We calculated the volume per atom and density of 16 crystals of two elements with PBE+D3(BJ), using VASP, and collected the results in the table below.

| crystal | structure | volume per atom (Å³) | density (g/cm³) |
|---|---|---|---|
| BN | zinc blende | 5.87 | 3.5 |
| V2O5 | C2/m | 11.81 | 3.7 |
| AuO2 | I4_1/amd | 13.95 | 9.1 |
| TeO2 | Pbca | 15.19 | 5.8 |
| RuS2 | CdI2 type | 16.12 | 5.7 |
| Li2P3 | C2/m | 17.89 | 2.0 |
| RuSe2 | CdI2 type | 18.80 | 7.6 |
| GeSe2 | CdI2 type | 22.22 | 5.7 |
| Sc5Cl8 | C2/m | 23.12 | 2.8 |
| HfTe2 | C2/m | 28.60 | 8.4 |
| InSe | R3m | 29.32 | 5.5 |
| La2Se3 | R-3m | 31.90 | 5.4 |
| LaBr2 | P6_3/mmc | 32.77 | 5.0 |
| Bi2Te3 | C2/m | 34.07 | 7.8 |
| CdI2 | P6_3mc | 35.42 | 5.7 |
| BiI3 | C2/m | 42.58 | 5.7 |

No clear relation between the volume per atom and the density was found in this table. Density is given by the mean atomic mass divided by the volume per atom. When the mass is in u and the volume in Å³, multiplication by 1.6605 yields the density in g/cm³.

The extremes of the volume per atom were 42.58 Å³ for BiI3 and 5.87 Å³ for BN. The 3 crystals that contain oxygen had a mean volume per atom of 13.65 Å³, compared with 26.05 Å³ for the others.